# Minimum direct gaps of crystals that contain scandium

Calculations with PBE in CP2K give the minimum direct gaps shown here. The set holds 12 crystals that contain scandium. The calculations do not give the mean atomic mass. It follows directly from the formula.

```
crystal	structure	minimum direct gap (eV)	mean atomic mass (u)
CaSc2Ge2	P4mm	0.56	55
ScSbO4	Cmmm	1.18	38
ScGa3C3	P6_3/mmc	1.50	41
Cs2ScTlBr6	Fm-3m	3.04	99
ScTaPb2O6	P4/mmm	2.02	74
Sc3Zn2InO8	Cm	2.22	36
Sc3InN4	P4/mmm	0.35	38
ScGa2N3	P6_3mc	2.06	38
ScNbO4	I4_1/a	3.56	34
Sc4InN5	C2/m	1.37	36
ScCuS2	P3m1	1.53	43
La3ScO6	R-3	4.24	56
```

Compare minimum direct gap with mean atomic mass. No clear pattern emerges in this table. Of all the crystals here, La3ScO6 has the largest minimum direct gap. Its value is 4.24 eV. The smallest minimum direct gap is that of Sc3InN4, 0.35 eV. A similar minimum direct gap does not mean a similar mean atomic mass. ScTaPb2O6 and ScGa2N3 show this: 2.02 eV and 2.06 eV, but 74 u and 38 u. A mean minimum direct gap of 2.64 eV holds for the 5 crystals that contain oxygen. The remaining crystals average 1.49 eV.